### Computed net spin moment per atom and longitudinal speed of sound of selected crystals that contain germanium

Calculations with PBEsol in the unnamed code provide the net spin moment per atom and longitudinal speed of sound of the 8 crystals that contain germanium compiled below.

```
crystal,structure,net moment per atom (μB),longitudinal speed of sound (km/s)
MnCd2Re5Ge4,Cmmm,0.2,4.9
Fe3Ge2,P-6m2,1.1,5.8
MnFe2Ge,Heusler,0.8,6.0
Fe2Co3Ge,P-3m1,1.6,6.1
FeCo3Ge,Cmcm,1.3,6.1
Fe2CoGe,F-43m,1.2,6.1
MnCo2Ge,Heusler,1.2,6.4
Fe6SiGeB,P-6,1.4,6.6
```

For the majority of entries, a larger net spin moment per atom is accompanied by a higher longitudinal speed of sound. The tendency does not hold for Fe2Co3Ge relative to MnCo2Ge: with 1.6 μB against 1.2 μB, Fe2Co3Ge has the larger net spin moment per atom, but its longitudinal speed of sound of 6.1 km/s is lower than that of MnCo2Ge, 6.4 km/s. A mean net spin moment per atom of 0.7 μB is found for the 3 crystals that contain manganese, against 1.3 μB for the rest.